For 9 films that contain silicon, the table gives the ionisation energy, band gap and electron affinity as calculated with LDA in GPAW 26.7.0. The crystal structures were relaxed beforehand with PBE, a different method from the one used for these values.

```
crystal,crystal structure,film,ionisation energy (eV),band gap (eV),electron affinity (eV)
SiO2(001),P4_12_12,10.6 Å,8.4,3.6,4.82
SiGeO4(100),P-42_1m,6.5 Å,8.6,2.8,5.81
SiC(10-10),wurtzite,"21.4 Å, H-capped",4.9,2.4,2.50
Si5Se2S8(110),–,"10 Å, Se at the surface",6.1,2.0,4.10
ZnSiN2(11-20),P3m1,6.1 Å,5.7,1.3,4.43
SnSiO4(010),Cmmm,9.8 Å,7.2,1.1,6.16
Si2P2O(010),Cmc2_1,6.4 Å,5.4,1.0,4.40
SiSn(100),Pmma,"8.4 Å, H-capped",4.6,1.0,3.54
SiGe(010),Amm2,"13.9 Å, H-capped",4.5,0.8,3.77
```

At the top of the range of electron affinity is SnSiO4(010) with 6.16 eV. At the bottom is SiC(10-10) with 2.50 eV. A higher ionisation energy mostly goes with a larger electron affinity in this table. Against this tendency, SiC(10-10) has a higher ionisation energy than SiGe(010) (4.9 eV against 4.5 eV) and still a smaller electron affinity (2.50 eV against 3.77 eV).